### Computed substitution energy, distance to the site's neighbours and change in volume per atom for hafnium-doped crystals

The table lists substitution energy, distance to the site's neighbours and change in volume per atom for 14 hafnium-doped crystals. We compute all values with PBEsol in the unnamed plane-wave code.

```json
[
  {"crystal": "MgO", "crystal structure": "rock salt", "defect": "Hf-doped, cell of 54 atoms", "substitution energy (eV)": 4.37, "mean distance to neighbours (Å)": 2.18, "change in volume (%)": 2.78},
  {"crystal": "ZrAl3", "crystal structure": "I4/mmm", "defect": "Hf-doped, cell of 32 atoms", "substitution energy (eV)": 0.37, "mean distance to neighbours (Å)": 2.88, "change in volume (%)": -0.23},
  {"crystal": "TaCo3", "crystal structure": "Cu3Au type", "defect": "Hf-doped, cell of 32 atoms", "substitution energy (eV)": 0.16, "mean distance to neighbours (Å)": 2.57, "change in volume (%)": 0.60},
  {"crystal": "Ti3TaSi8", "crystal structure": "Cm", "defect": "Hf-doped, cell of 24 atoms", "substitution energy (eV)": 0.13, "mean distance to neighbours (Å)": 2.72, "change in volume (%)": 1.61},
  {"crystal": "TiCr2", "crystal structure": "cubic Laves", "defect": "Hf-doped, cell of 24 atoms", "substitution energy (eV)": 0.13, "mean distance to neighbours (Å)": 2.87, "change in volume (%)": 1.34},
  {"crystal": "TiAl2", "crystal structure": "Cmmm", "defect": "Hf-doped, cell of 36 atoms", "substitution energy (eV)": 0.09, "mean distance to neighbours (Å)": 2.85, "change in volume (%)": 0.96},
  {"crystal": "TiAg", "crystal structure": "P4/nmm", "defect": "Hf-doped, cell of 32 atoms", "substitution energy (eV)": 0.08, "mean distance to neighbours (Å)": 2.89, "change in volume (%)": 1.04},
  {"crystal": "Sc", "crystal structure": "fcc", "defect": "Hf-doped, cell of 27 atoms", "substitution energy (eV)": 0.06, "mean distance to neighbours (Å)": 3.16, "change in volume (%)": -0.55},
  {"crystal": "Nb3Sn", "crystal structure": "Pm-3n", "defect": "Hf-doped, cell of 32 atoms", "substitution energy (eV)": 0.05, "mean distance to neighbours (Å)": 3.08, "change in volume (%)": 0.63},
  {"crystal": "ScOs2", "crystal structure": "P6_3/mmc", "defect": "Hf-doped, cell of 36 atoms", "substitution energy (eV)": -0.03, "mean distance to neighbours (Å)": 3.06, "change in volume (%)": 0.02},
  {"crystal": "TiNbAl2Ru4", "crystal structure": "R-3m", "defect": "Hf-doped, cell of 32 atoms", "substitution energy (eV)": -0.12, "mean distance to neighbours (Å)": 2.67, "change in volume (%)": 0.50},
  {"crystal": "NbRu3", "crystal structure": "Cu3Au type", "defect": "Hf-doped, cell of 32 atoms", "substitution energy (eV)": -0.16, "mean distance to neighbours (Å)": 2.77, "change in volume (%)": 0.54},
  {"crystal": "Ti6Ni16Ge7", "crystal structure": "Fm-3m", "defect": "Hf-doped, cell of 29 atoms", "substitution energy (eV)": -0.42, "mean distance to neighbours (Å)": 2.94, "change in volume (%)": 0.99},
  {"crystal": "AcN", "crystal structure": "wurtzite", "defect": "Hf-doped, cell of 36 atoms", "substitution energy (eV)": -1.38, "mean distance to neighbours (Å)": 2.09, "change in volume (%)": -2.79}
]
```

Comparing the distance to the site's neighbours with the substitution energy across the table reveals no clear pattern. The distance to the site's neighbours spans from 2.09 Å for Hf-doped AcN to 3.16 Å for Hf-doped Sc. The energies listed are for neutral defects, where atoms move to or from the pure elements.